Films that contain indium: surface energy, band gap and work function

The table below lists the surface energy, band gap and work function of 11 films that contain indium, calculated with PBEsol in GPAW.

| crystal | crystal structure | film | surface energy (J/m²) | band gap (eV) | work function (eV) |
|---|---|---|---|---|---|
| Lu2InPd2(100) | P4/mbm | 3.8 Å | 1.451 | 0.0 | 3.35 |
| RbIn2Au4(101) | I4/mcm | 9.1 Å | 0.671 | 0.0 | 3.41 |
| LiIn(110) | CsCl type | 14.2 Å | 0.489 | 0.0 | 3.51 |
| In3Ag2(10-10) | P-3m1 | 4.1 Å | 0.841 | 0.0 | 4.03 |
| LuZnInNi(110) | F-43m | 9.1 Å | 1.263 | 0.0 | 4.08 |
| Al6In(100) | C2/m | 9.4 Å | 0.918 | 0.0 | 4.12 |
| In3Sb2As(10-10) | P-3m1 | 7.1 Å | 0.525 | 0.0 | 4.24 |
| In4AuPdSb4(010) | C222 | 11.8 Å | 0.419 | 0.0 | 4.24 |
| InSb(100) | I-4m2 | 17.4 Å | 0.467 | 0.0 | 4.24 |
| InBi(10-10) | NiAs type | 3.6 Å | 0.395 | 0.0 | 4.46 |
| Al3InBi3As(010) | Cm | 6.6 Å | 0.455 | 0.0 | 4.70 |

There is a clear tendency in the table. Crystals whose work function is larger usually have a surface energy that is lower. Not every pair follows this. For LuZnInNi(110) and RbIn2Au4(101) the work function is 4.08 eV and 3.41 eV, and the surface energy is 1.263 J/m² and 0.671 J/m², so LuZnInNi(110) has the larger work function but the higher surface energy.

The same happens with Al6In(100) and LiIn(110): the work function of Al6In(100) is larger (4.12 eV against 3.51 eV), but its surface energy of 0.918 J/m² is higher than the 0.489 J/m² of LiIn(110). Among these crystals, InBi(10-10) has the lowest surface energy (0.395 J/m²) and Lu2InPd2(100) the highest (1.451 J/m²). Take the 3 crystals that contain antimony. Their mean surface energy is 0.470 J/m², against 0.810 J/m² for the others.